### The effective electron mass, mean nearest-neighbour distance and density of crystals that contain oxygen as calculated

This table holds calculated effective electron mass, mean nearest-neighbour distance and density for 10 crystals that contain oxygen. I ran the calculations in the unnamed code at the PBE level.

| crystal | structure | electron mass (mₑ) | mean nearest-neighbour distance (Å) | density (g/cm³) |
|---|---|---|---|---|
| LiInSnO4 | Pmc2_1 | 0.273 | 2.019 | 5.756 |
| NaSr2Ta3O10 | P4/mmm | 0.424 | 2.092 | 6.287 |
| YAlO3 | R32 | 0.479 | 2.025 | 4.675 |
| Y2Si2O7 | C2/m | 0.526 | 1.755 | 3.919 |
| Ca2ZrSnO6 | I4/m | 0.543 | 2.150 | 4.855 |
| La2SiGeO7 | Cm | 0.560 | 1.826 | 4.739 |
| Sc3BiSe2O4 | Amm2 | 0.775 | 2.309 | 5.798 |
| TaNbSbAsO10 | Amm2 | 1.068 | 1.828 | 4.630 |
| Ta2NbPO10 | Amm2 | 2.039 | 1.764 | 4.915 |
| FeHO2 | Pnma | 2.513 | 1.434 | 4.181 |

The mean nearest-neighbour distance of Sc3BiSe2O4, 2.309 Å, is the largest in the table, and that of FeHO2, 1.434 Å, is the smallest. In most pairs of crystals, the one with the larger mean nearest-neighbour distance also has the higher density. The tendency does not hold for YAlO3 and Ta2NbPO10. The mean nearest-neighbour distance of YAlO3 is larger (2.025 Å against 1.764 Å), but its density (4.675 g/cm³) is lower than that of Ta2NbPO10 (4.915 g/cm³).